# Results for crystals that contain sulfur: volume per atom, minimum optical phonon frequency and maximum zone-centre phonon frequency without LO shift

We calculated volume per atom, minimum optical phonon frequency and maximum zone-centre phonon frequency without LO shift for 7 crystals that contain sulfur with MACE-MPA-0 in MACE, and the results are collected in the table below.

| crystal | volume per atom (Å³) | min. optical phonon at Γ (cm⁻¹) | max. phonon at Γ, no LO shift (cm⁻¹) |
|---|---|---|---|
| MgBe3Te2S2 (R3m) | 21.1 | 53.72 | 529 |
| BePbS2 (R-3m) | 18.8 | -252.14 | 280 |
| Ni3SO6 (R3) | 9.4 | 178.55 | 717 |
| BaSrZr2S6 (P-6m2) | 25.9 | -101.46 | 357 |
| SrTi2SnS6 (P4/mmm) | 21.5 | -134.78 | 398 |
| CaOsS3 (I4/mcm) | 19.0 | -120.67 | 439 |
| Sr2TaS2O2 (Imm2) | 19.8 | -72.76 | 583 |

- The minimum optical phonon frequency is highest for Ni3SO6, at 178.55 cm⁻¹, and lowest for BePbS2, at -252.14 cm⁻¹.
- Sorting by maximum zone-centre phonon frequency without LO shift mostly sorts by minimum optical phonon frequency as well: crystals with a higher maximum zone-centre phonon frequency without LO shift generally show a higher minimum optical phonon frequency.
- Compare SrTi2SnS6 with BaSrZr2S6: SrTi2SnS6 has the higher maximum zone-centre phonon frequency without LO shift, 398 cm⁻¹ against 357 cm⁻¹, and still its minimum optical phonon frequency is lower, -134.78 cm⁻¹ against -101.46 cm⁻¹.

If a frequency in the table is negative, it is really an imaginary frequency, and the structure it belongs to is not stable in this form.